# Distance to the site's neighbours, change in volume per atom, substitution energy and maximum gap near the Fermi level calculated for arsenic-doped crystals that contain tellurium

We calculated the distance to the site's neighbours, change in volume per atom, substitution energy and maximum gap near the Fermi level of 8 arsenic-doped crystals that contain tellurium with PBEsol in VASP 6.6.1. The results are collected in the table.

```
crystal     crystal structure                                                             defect  mean distance to neighbours (Å)  change in volume (%)  substitution energy (eV)  max. gap near the Fermi level (eV)
MgZn2Te3                 P3m1                                         As-doped, cell of 24 atoms                            2.425                 -2.13                       1.3                                 1.3
ZnTe              zinc blende                                         As-doped, cell of 32 atoms                            2.397                 -1.69                       1.0                                 1.2
ZnCd4Te5                  R3m                                         As-doped, cell of 30 atoms                            2.530                 -1.62                       1.3                                 0.6
MgZnTe2                 P-4m2                                         As-doped, cell of 32 atoms                            2.484                 -1.50                       1.6                                 1.4
CdTe                     Imm2  As-doped, +1% biaxial strain in the (110) plane, cell of 32 atoms                            2.590                 -1.18                       1.4                                 0.5
MgTe                 wurtzite                                         As-doped, cell of 36 atoms                            2.575                 -1.18                       2.1                                 2.3
Cd4TeSe3                   Cm                                         As-doped, cell of 32 atoms                            2.584                 -0.26                       1.9                                 0.2
CaY2Te2Se2               P2/m                                         As-doped, cell of 28 atoms                            2.849                  0.27                       2.5                                 0.3
```

Of the crystals listed, As-doped CaY2Te2Se2 has the highest substitution energy (2.5 eV) and As-doped ZnTe the lowest (1.0 eV). Crystals with a higher substitution energy mostly have a larger change in volume per atom as well. The tendency fails for As-doped MgZn2Te3 and As-doped ZnTe. Although As-doped MgZn2Te3 has the higher substitution energy, 1.3 eV against 1.0 eV, its change in volume per atom of -2.13 % is smaller than the -1.69 % of As-doped ZnTe.